## Minimum direct gap, ionisation energy, surface energy and electron affinity for a set of films with (001) faces that contain oxygen

Here we give the minimum direct gap, ionisation energy, surface energy and electron affinity of 12 films with (001) faces that contain oxygen. The values come from PBE calculations in GPAW.

| crystal | crystal structure | film | minimum direct gap (eV) | ionisation energy (eV) | surface energy (J/m²) | electron affinity (eV) |
|---|---|---|---|---|---|---|
| MgTa2O6(001) | P4_2/mnm | 4.6 Å | 1.67 | 7.51 | 2.52 | 5.84 |
| SnO2(001) | Pbcn | 5.3 Å | 0.83 | 7.34 | 1.24 | 6.51 |
| Si2SnO6(001) | C2/c | 10.2 Å | 1.44 | 7.27 | 1.54 | 5.85 |
| YNbO4(001) | P2/c | 8.0 Å | 3.67 | 7.19 | 0.79 | 3.61 |
| ScTaO4(001) | P2/c | 5.1 Å | 2.95 | 6.82 | 1.15 | 3.87 |
| MgGeO3(001) | C2/m | 5.9 Å | 2.48 | 6.75 | 0.84 | 4.45 |
| Al4SiO8(001) | C2/m | 22.3 Å | 2.61 | 6.51 | 1.65 | 3.90 |
| ZnSn2O5(001) | Cmcm | 15.6 Å | 0.80 | 6.49 | 1.51 | 5.78 |
| ScInO3(001) | C2/m | 13.3 Å | 2.65 | 6.40 | 0.73 | 3.82 |
| ScAlO3(001) | C2/m | 6.4 Å | 3.96 | 6.25 | 0.84 | 2.33 |
| Ag2SO4(001) | Fddd | 15.3 Å | 1.23 | 6.06 | 0.30 | 4.83 |
| SrCuO2(001) | Cmcm | 4.0 Å | 0.53 | 4.21 | 0.76 | 3.81 |

The ionisation energy is highest for MgTa2O6(001) (7.51 eV) and lowest for SrCuO2(001) (4.21 eV). The table shows a trend. When the ionisation energy is higher, the surface energy is mostly higher too. Compare YNbO4(001) and ZnSn2O5(001): ionisation energy 7.19 eV and 6.49 eV, surface energy 0.79 J/m² and 1.51 J/m². Here the crystal with the higher ionisation energy has the lower surface energy, against the trend. Compare Al4SiO8(001) with ScInO3(001). Their ionisation energy is close, 6.51 eV and 6.40 eV. But the surface energy is 1.65 J/m² for Al4SiO8(001) and 0.73 J/m² for ScInO3(001).